Using VASP 6.6.1 at the PBEsol level, we computed the density, density of states near the Fermi level and volume per atom of 8 crystals of space group P-6m2. The table collects these results. The mean atomic mass in the table is not a result of the calculations. It follows from the formula alone.

| crystal | mean atomic mass (u) | density (g/cm³) | DOS within 0.2 eV of the Fermi level (states/eV per atom) | volume per atom (Å³) |
|---|---|---|---|---|
| BaAlSi | 64 | 3.963 | 0.58 | 26.9 |
| ScZn2Te3F | 83 | 6.623 | 0.14 | 20.7 |
| NaIn2TlC2 | 80 | 6.737 | 0.25 | 19.8 |
| MgZrInC | 61 | 5.581 | 0.33 | 18.0 |
| TiAl6Co | 34 | 3.592 | 0.42 | 15.5 |
| In2Ni3Au | 100 | 11.072 | 0.57 | 15.1 |
| PtRu5 | 117 | 14.238 | 0.91 | 13.6 |
| Mn3Cr3Pt2 | 89 | 12.425 | 1.02 | 11.9 |

Compare the volume per atom with the density: where the first is larger, the second is usually lower. A counterexample is found in ScZn2Te3F and TiAl6Co: 20.7 Å³ against 15.5 Å³ in volume per atom, so ScZn2Te3F has the larger volume per atom, but 6.623 g/cm³ against 3.592 g/cm³ in density, so its density is higher.

ScZn2Te3F ends up denser than TiAl6Co even with the larger volume per atom. The mean atomic mass settles it: 83 u for ScZn2Te3F against 34 u for TiAl6Co. Since density is just mean atomic mass divided by volume per atom, that difference in mass is the whole reason. The volume per atom is largest for BaAlSi, at 26.9 Å³, and smallest for Mn3Cr3Pt2, at 11.9 Å³.